Computed volume per atom, formation energy and density for a set of crystals that contain aluminium

Listed below are 11 crystals that contain aluminium with their volume per atom, formation energy and density, as obtained from PBEsol calculations in VASP. Unlike the other columns, the mean atomic mass is determined by the composition alone and does not come from the calculations.

\begin{tabular}{lrrrrr}
\hline
crystal & structure & mean atomic mass (u) & volume per atom (Å³) & formation energy (eV/atom) & density (g/cm³) \\
\hline
LuTiAl2O6 & P4/mmm & 37.28 & 9.529 & -2.78 & 6.50 \\
La2AlRuO6 & R-3 & 50.19 & 11.472 & -2.82 & 7.26 \\
AlPd6BBi & P-6 & 98.37 & 14.669 & -0.41 & 11.13 \\
Al8Cd2NiPt & P2/m & 57.87 & 18.030 & -0.24 & 5.33 \\
Li2AlTl & Heusler & 61.31 & 17.406 & -0.15 & 5.85 \\
TaAlP2Cl2 & P2/m & 56.80 & 18.304 & -0.42 & 5.15 \\
AlGa8InSb10 & Pm & 95.86 & 29.300 & -0.10 & 5.43 \\
MnAl2CoPt4 & R-3m & 118.52 & 13.954 & -0.55 & 14.10 \\
TaAlRu2 & Heusler & 102.52 & 14.358 & -0.71 & 11.86 \\
TiTaAl4Ni2 & Pmm2 & 56.77 & 14.210 & -0.31 & 6.63 \\
Al4NiCu & Cmmm & 38.36 & 15.354 & -0.22 & 4.15 \\
\hline
\end{tabular}

Of all entries, AlGa8InSb10 has the largest volume per atom, at 29.300 Å³, and LuTiAl2O6 the smallest, at 9.529 Å³. For most crystals in the table, a higher formation energy is accompanied by a larger volume per atom. An exception to this tendency is Al4NiCu: its formation energy is higher than that of TaAlP2Cl2 (-0.22 eV/atom against -0.42 eV/atom), yet its volume per atom is smaller (15.354 Å³ against 18.304 Å³).